We calculated the density, lattice parameter a and band gap of 11 crystals with the half-Heusler structure with SCAN, using GPAW, and list them in the following table. The mean atomic mass is not a calculated result but follows from the chemical formula.

| crystal | density (g/cm³) | a (Å) | band gap (eV) | mean atomic mass (u) |
|---|---|---|---|---|
| ZrIrAs | 10.636 | 6.071 | 0.48 | 119 |
| TiCoAs | 7.071 | 5.547 | 1.55 | 61 |
| HfIrAs | 13.454 | 6.037 | 0.00 | 149 |
| ZrInAu | 10.097 | 6.424 | 0.74 | 134 |
| LiZnP | 3.720 | 5.695 | 1.58 | 34 |
| MgCuSb | 5.989 | 6.149 | 0.00 | 70 |
| TiNiSn | 7.381 | 5.874 | 0.55 | 75 |
| ZrTeO | 6.114 | 6.342 | 0.89 | 78 |
| HfInAu | 12.571 | 6.375 | 0.66 | 163 |
| TiInAu | 9.814 | 6.244 | 0.65 | 120 |
| ZrSeO | 5.864 | 5.952 | 1.28 | 62 |

Crystals with a higher mean atomic mass tend to have a larger lattice parameter a as well. Compared with ZrTeO, HfIrAs has a higher mean atomic mass (149 u versus 78 u) and yet a smaller lattice parameter a (6.037 Å versus 6.342 Å). Moving one element down its group does not change the lattice parameter a in a consistent direction (TiInAu 6.244 Å, ZrInAu 6.424 Å, HfInAu 6.375 Å). ZrInAu has the largest lattice parameter a (6.424 Å) and TiCoAs the smallest lattice parameter a (5.547 Å).